Calculations with MACE-MPA-0 in MACE 0.3.16 supply the elastic constant C33, elastic constant C13 and Debye temperature of the 9 crystals that contain cobalt shown below.

| crystal | structure | C33 (GPa) | C13 (GPa) | elastic Debye temperature (K) |
|---|---|---|---|---|
| Co3IrSi4 | R3 | 436 | 176.5 | 537 |
| TiCo6Si3Ge3 | P3m1 | 450 | 122.3 | 515 |
| CoIrRu2 | P-6m2 | 546 | 178.6 | 491 |
| Fe3Co2Ni | P4/mmm | 235 | 164.6 | 460 |
| FeCoNi | I4mm | 252 | 141.6 | 432 |
| Ti2Co3Pt3 | R-3m | 428 | 135.5 | 428 |
| MnFeCo | I4mm | 148 | 93.2 | 413 |
| Al2CoCu | R3m | 217 | 81.5 | 405 |
| CoNiPt | P3m1 | 346 | 127.1 | 386 |

At the upper end of the range in Debye temperature stands Co3IrSi4, with 537 K. At the lower end stands CoNiPt, with 386 K. The elastic constant C33 generally increases with the Debye temperature. Where the Debye temperature is higher, the elastic constant C33 is for the most part higher too. The tendency does not hold for Co3IrSi4 and CoIrRu2. With a Debye temperature of 537 K, Co3IrSi4 lies above CoIrRu2 at 491 K, yet the elastic constant C33 of Co3IrSi4 is lower, with 436 GPa against 546 GPa.